Calculated values of the densities for 15 crystals of three elements are summarized below. The calculations used r2SCAN+rVV10 as implemented in the unnamed plane-wave code. The column for the mean atomic mass is derived from the formula rather than from the calculations.

| crystal | density (g/cm³) | mean atomic mass (u) |
|---|---|---|
| Sc3AlN4 (P-43m) | 3.40 | 27.2 |
| ScBO3 (R-3c) | 3.47 | 20.8 |
| TiSi2C3 (P3m1) | 3.65 | 23.3 |
| YNbO4 (C2/m) | 4.48 | 41.0 |
| NiPdSi4 (P4/mmm) | 5.34 | 46.2 |
| Sn3Se3S (P2_1/m) | 5.67 | 89.3 |
| Ca2Bi2Te5 (P-3m1) | 5.96 | 126.2 |
| AlIn2N3 (P3m1) | 6.02 | 49.8 |
| ZrPbN2 (P3m1) | 6.81 | 81.6 |
| BiVO4 (P4/nbm) | 7.19 | 54.0 |
| PbGeO3 (R32) | 8.53 | 65.6 |
| LuAuO2 (P6_3/mmc) | 10.87 | 101.0 |
| LuAuSn (half-Heusler) | 11.48 | 163.5 |
| CdRe3Ge2 (P6/mmm) | 12.75 | 136.0 |
| TaCo2Rh (P4/mmm) | 13.30 | 100.4 |

Among these crystals, TaCo2Rh has the highest density, 13.30 g/cm³, and Sc3AlN4 the lowest, 3.40 g/cm³. As a rule, though not without exceptions, the crystals with the higher mean atomic masses also show the higher densities.

An example that departs from the trend is Ca2Bi2Te5. Its mean atomic mass of 126.2 u lies above the 65.6 u of PbGeO3, yet its density is lower: 5.96 g/cm³ against 8.53 g/cm³. That Ca2Bi2Te5 is less dense than PbGeO3 with heavier atoms is a consequence of the room its atoms take up. With volumes per atom of 35.2 Å³ and 12.8 Å³, respectively, the ratio of mass to volume per atom, which is the density, comes out lower for Ca2Bi2Te5.